For each of 10 crystals of space group Imma, we calculated the maximum atomic spin moment and lattice parameter a with PBE+U, using VASP, and the results are collected in the table below.

| crystal | max. spin moment of an atom (μB) | a (Å) |
|---|---|---|
| Ba2AlFeO5 | 4.2 | 5.76 |
| Li2GaCoF7 | 2.8 | 7.33 |
| Ba2MnAlO5 | 4.0 | 5.68 |
| MnZnInO4 | 3.9 | 6.00 |
| KMn2F6 | 4.6 | 7.47 |
| VAlNiO4 | 1.9 | 5.78 |
| LiHfVO4 | 1.9 | 6.02 |
| Na2MnFeF7 | 4.6 | 7.48 |
| CsAlNiF6 | 1.9 | 7.14 |
| LiV2CuO4 | 2.4 | 6.09 |

- In this table the maximum atomic spin moment and the lattice parameter a show no clear relation to each other.
- The 6 crystals that contain oxygen have a mean lattice parameter a of 5.89 Å, while the rest average 7.36 Å.
- Of all the crystals in the table, Na2MnFeF7 has the largest lattice parameter a, at 7.48 Å, and Ba2MnAlO5 the smallest lattice parameter a, at 5.68 Å.